**Calculated band gaps of crystals that contain oxygen**

The following table contains calculated values of band gaps for 8 crystals that contain oxygen. The calculations were carried out in VASP 6.6.1 with r2SCAN. The crystal structures used here had been relaxed beforehand with a different method, PBE. No calculation is needed for the mean atomic mass, since it follows from the formula of each crystal.

| crystal | structure | band gap (eV) | mean atomic mass (u) |
|---|---|---|---|
| MgZn2Cd2O5 | R3m | 0.410 | 45.99 |
| LaScO3 | C2/m | 4.132 | 46.37 |
| CoPdSeO | R3m | 0.000 | 65.08 |
| Ba2VMoO6 | P4/mmm | 0.000 | 51.75 |
| Cd2GeSnO6 | R3 | 1.217 | 51.22 |
| AuO2 | Fd-3m | 0.000 | 76.32 |
| BaSr2CdFe2O6 | Cm | 0.000 | 52.72 |
| Y6WO12 | R-3 | 3.341 | 47.86 |

A larger band gap mostly goes with a lower mean atomic mass in this table, but not in every case. Not all crystals follow the trend, as Y6WO12 and MgZn2Cd2O5 show. The band gap is larger for Y6WO12 (3.341 eV versus 0.410 eV), but the mean atomic mass of Y6WO12, 47.86 u, is higher than that of MgZn2Cd2O5, 45.99 u.